You'll find 11 crystals of two elements listed below together with their Fermi velocity and mean nearest-neighbour distance, each calculated with r2SCAN using the unnamed code.

```
crystal,mean Fermi velocity (×10⁵ m/s),mean nearest-neighbour distance (Å)
Ni2Si (I4/mmm),6.066,2.2808
Cu2Ru (Immm),3.845,2.4759
Cr2Tl (I4/mmm),3.512,2.5519
FeTe (NiAs type),3.212,2.6571
NbV3 (P4/mmm),3.515,2.6613
TiRh (CsCl type),3.616,2.6765
IrSn2 (fluorite),8.069,2.7576
ScRu (CsCl type),5.914,2.7656
TiTe (NiAs type),2.108,2.7924
TiCd (P4/nmm),3.694,2.8551
Ca3In (Fm-3m),4.275,3.4806
```

I can't see any clear relation between Fermi velocity and mean nearest-neighbour distance in this table. The mean nearest-neighbour distance is largest for Ca3In, at 3.4806 Å, and smallest for Ni2Si, at 2.2808 Å.